Elastic constant C33, elastic constant C11 and longitudinal speed of sound of crystals that contain gallium, a worked exercise

Here 17 crystals that contain gallium are set out with their elastic constant C33, elastic constant C11 and longitudinal speed of sound. None of these figures is measured: each was computed with PBEsol in VASP.

```json
[
  {"crystal": "LiGaHg2Te4 (I-4)", "C33 (GPa)": 46.76, "C11 (GPa)": 46.3, "longitudinal speed of sound (km/s)": 2.8},
  {"crystal": "Al4GaSb5 (I-4)", "C33 (GPa)": 80.61, "C11 (GPa)": 86.6, "longitudinal speed of sound (km/s)": 4.5},
  {"crystal": "AlGa3Sb4 (P-4m2)", "C33 (GPa)": 80.70, "C11 (GPa)": 99.1, "longitudinal speed of sound (km/s)": 4.2},
  {"crystal": "GaIn2Sb3 (P3m1)", "C33 (GPa)": 86.40, "C11 (GPa)": 78.1, "longitudinal speed of sound (km/s)": 3.7},
  {"crystal": "Al2Ga2Sb3As (P-4m2)", "C33 (GPa)": 86.60, "C11 (GPa)": 103.2, "longitudinal speed of sound (km/s)": 4.5},
  {"crystal": "GaInSb2 (R3m)", "C33 (GPa)": 89.25, "C11 (GPa)": 79.5, "longitudinal speed of sound (km/s)": 3.7},
  {"crystal": "Ga4SbAs2P (P-42m)", "C33 (GPa)": 106.05, "C11 (GPa)": 106.5, "longitudinal speed of sound (km/s)": 4.8},
  {"crystal": "AlGaSe3 (R32)", "C33 (GPa)": 130.16, "C11 (GPa)": 127.0, "longitudinal speed of sound (km/s)": 4.7},
  {"crystal": "LaGa3Pt (I4mm)", "C33 (GPa)": 150.56, "C11 (GPa)": 140.7, "longitudinal speed of sound (km/s)": 4.0},
  {"crystal": "GaWBiO6 (P312)", "C33 (GPa)": 165.67, "C11 (GPa)": 267.5, "longitudinal speed of sound (km/s)": 5.3},
  {"crystal": "AlGa3P3N (R3m)", "C33 (GPa)": 208.23, "C11 (GPa)": 177.4, "longitudinal speed of sound (km/s)": 6.5},
  {"crystal": "Hf2Ga (I4/mcm)", "C33 (GPa)": 209.75, "C11 (GPa)": 190.2, "longitudinal speed of sound (km/s)": 4.2},
  {"crystal": "V2Ga (I4/mmm)", "C33 (GPa)": 264.77, "C11 (GPa)": 256.2, "longitudinal speed of sound (km/s)": 6.5},
  {"crystal": "GaBO3 (R-3c)", "C33 (GPa)": 272.02, "C11 (GPa)": 427.4, "longitudinal speed of sound (km/s)": 8.3},
  {"crystal": "ScAlGa2O6 (R-3)", "C33 (GPa)": 276.33, "C11 (GPa)": 382.6, "longitudinal speed of sound (km/s)": 8.0},
  {"crystal": "Sc3Ga2InN6 (P3m1)", "C33 (GPa)": 416.57, "C11 (GPa)": 402.0, "longitudinal speed of sound (km/s)": 7.7},
  {"crystal": "GaBN2 (P-4m2)", "C33 (GPa)": 503.00, "C11 (GPa)": 529.8, "longitudinal speed of sound (km/s)": 9.7}
]
```

The longitudinal speed of sound is highest for GaBN2 (9.7 km/s) and lowest for LiGaHg2Te4 (2.8 km/s). Crystals with a higher longitudinal speed of sound tend, on the whole, to have a higher elastic constant C11 as well.

This does not hold for every pair. Although the longitudinal speed of sound of Ga4SbAs2P (4.8 km/s) is higher than that of Hf2Ga (4.2 km/s), the elastic constant C11 of Ga4SbAs2P is lower: 106.5 GPa against 190.2 GPa. Taking the 3 crystals that contain nitrogen on their own, we find a mean longitudinal speed of sound of 8.0 km/s. For the remainder the mean is 4.9 km/s.